Results for crystals of four elements: minimum direct gaps

We calculated the minimum direct gaps of 8 crystals of four elements with PBE0+D3(BJ)-ATM as implemented in the unnamed plane-wave code, and the values are collected in the table. Before the properties were calculated, each structure had been relaxed at the PBEsol level. The mean atomic mass was not calculated but followed directly from the formula of each crystal.

| crystal | mean atomic mass (u) | minimum direct gap (eV) |
|---|---|---|
| ScAlGa2O6 (P1) | 30.7 | 5.824 |
| Sr3Zr2TiO9 (Cmmm) | 42.5 | 5.222 |
| KMgScN2 (P-4m2) | 27.3 | 4.192 |
| Y2ScInN4 (Cm) | 49.2 | 3.026 |
| Mg3HgTe3S (Pmm2) | 86.0 | 2.624 |
| ZrHfTi2S8 (Pm) | 51.8 | 1.992 |
| V2AlGaSe8 (C2) | 69.2 | 1.601 |
| CaCdGeP2 (P6_3mc) | 57.4 | 1.195 |

The minimum direct gap was largest for ScAlGa2O6 (5.824 eV) and smallest for CaCdGeP2 (1.195 eV). When the crystals were compared pairwise, the one with the higher mean atomic mass usually had the smaller minimum direct gap. The trend was broken by Mg3HgTe3S and CaCdGeP2: although the mean atomic mass was higher for Mg3HgTe3S (86.0 u) than for CaCdGeP2 (57.4 u), the minimum direct gap of Mg3HgTe3S was larger, at 2.624 eV against 1.195 eV. The mean minimum direct gap was 4.347 eV among the 3 crystals that contain scandium and 2.527 eV among those that did not.